### Table of calculated formation energy, Drude plasma energy and product of resistivity and mean free path: crystals that contain nickel

This memo collects calculated formation energy, Drude plasma energy and product of resistivity and mean free path for 6 crystals that contain nickel. The calculations were run with PBE in VASP.

| crystal | structure | formation energy (eV/atom) | Drude plasma energy (eV) | resistivity × mean free path (×10⁻¹⁶ Ω m²) |
|---|---|---|---|---|
| FeCo2Ni | R-3m | 0.036 | 5.85 | 6.793 |
| FeCoNi2 | P-3m1 | 0.007 | 5.85 | 6.402 |
| NiCu2Pt | P3m1 | 0.003 | 5.62 | 7.436 |
| CdNi3N | Pm-3m | −0.071 | 3.26 | 14.366 |
| NiSb | NiAs type | −0.271 | 6.20 | 9.872 |
| NiSi2 | fluorite | −0.349 | 5.71 | 12.360 |

Of the crystals in the table, FeCo2Ni has the highest formation energy, at 0.036 eV/atom, and NiSi2 has the lowest, at −0.349 eV/atom. The formation energy and the product of resistivity and mean free path mostly move in opposite directions. A crystal with a higher formation energy usually has a smaller product of resistivity and mean free path. Compare FeCo2Ni and FeCoNi2: the formation energy is higher for FeCo2Ni (0.036 eV/atom as opposed to 0.007 eV/atom), yet the product of resistivity and mean free path of FeCo2Ni is larger, at 6.793 ×10⁻¹⁶ Ω m² against 6.402 ×10⁻¹⁶ Ω m².